Poisson's ratio, band gap, transverse speed of sound and Young's modulus of crystals of space group P2_1/c

Calculations with r2SCAN in the unnamed code gave the Poisson's ratio, band gap, transverse speed of sound and Young's modulus of 8 crystals of space group P2_1/c shown in the table.

| crystal | Poisson's ratio | band gap (eV) | transverse speed of sound (km/s) | Young's modulus (GPa) |
|---|---|---|---|---|
| HfGeO4 | 0.281 | 3.326 | 3.9 | 306.5 |
| NiPtAs4 | 0.236 | 0.000 | 3.1 | 215.7 |
| HgP4 | 0.288 | 0.826 | 2.1 | 56.5 |
| ZrO2 | 0.291 | 4.155 | 4.0 | 237.4 |
| RbCOF3 | 0.352 | 7.166 | 1.4 | 16.6 |
| ZnP4 | 0.246 | 0.290 | 3.5 | 101.5 |
| CdP4 | 0.284 | 0.614 | 2.9 | 83.2 |
| RbSeCF3 | 0.349 | 4.329 | 1.1 | 10.1 |

Crystals with a higher Poisson's ratio tend to have a larger band gap. HgP4 and HfGeO4 do not follow this tendency. The Poisson's ratio of HgP4 is higher (0.288 vs. 0.281), yet its band gap is smaller than that of HfGeO4 (0.826 eV vs. 3.326 eV). The 3 crystals that contain oxygen have a mean band gap of 4.882 eV. For the others, the mean is 1.212 eV. HgP4 and ZrO2 have nearly the same Poisson's ratio (0.288 and 0.291) but clearly different band gap (0.826 eV and 4.155 eV). For ZnP4 0.290 eV, CdP4 0.614 eV, HgP4 0.826 eV, where only one element changes down its group, each step raises band gap.